Each row of the table is one of 11 crystals that contain carbon, and the columns give the density and mean nearest-neighbour distance. All values come from calculations with PBEsol, run in Quantum ESPRESSO 7.5.

| crystal | structure | density (g/cm³) | mean nearest-neighbour distance (Å) |
|---|---|---|---|
| Al2SnC2 | P-3m1 | 4.77 | 2.183 |
| TaV2Si3C6 | P3m1 | 5.44 | 1.917 |
| TiC2 | P6/mmm | 5.18 | 1.834 |
| TiNbAlC | P6_3mc | 5.37 | 2.302 |
| AlGaW4C2 | P-6m2 | 13.61 | 2.273 |
| TaGaC2 | P6_3mc | 8.69 | 2.024 |
| Hf3C2N | I4/mmm | 13.27 | 2.277 |
| LiInC12 | P6/mmm | 2.80 | 1.634 |
| TaMoC2 | P-6m2 | 10.15 | 2.095 |
| ZrHf2C3 | P2/m | 10.81 | 2.310 |
| AlSiCN | P3m1 | 3.23 | 1.849 |

The mean nearest-neighbour distance and the density tend to go together in this table: a larger mean nearest-neighbour distance usually comes with a higher density. Not every pair follows the trend. Al2SnC2, whose mean nearest-neighbour distance is larger than that of TaV2Si3C6 (2.183 Å versus 1.917 Å), has a density of 4.77 g/cm³, which is lower than the 5.44 g/cm³ found for TaV2Si3C6. Although TiNbAlC and Hf3C2N are almost equal in mean nearest-neighbour distance (2.302 Å against 2.277 Å), the density of TiNbAlC is 5.37 g/cm³ and that of Hf3C2N is 13.27 g/cm³. ZrHf2C3 has the largest mean nearest-neighbour distance in this set, 2.310 Å, while LiInC12 has the smallest, 1.634 Å.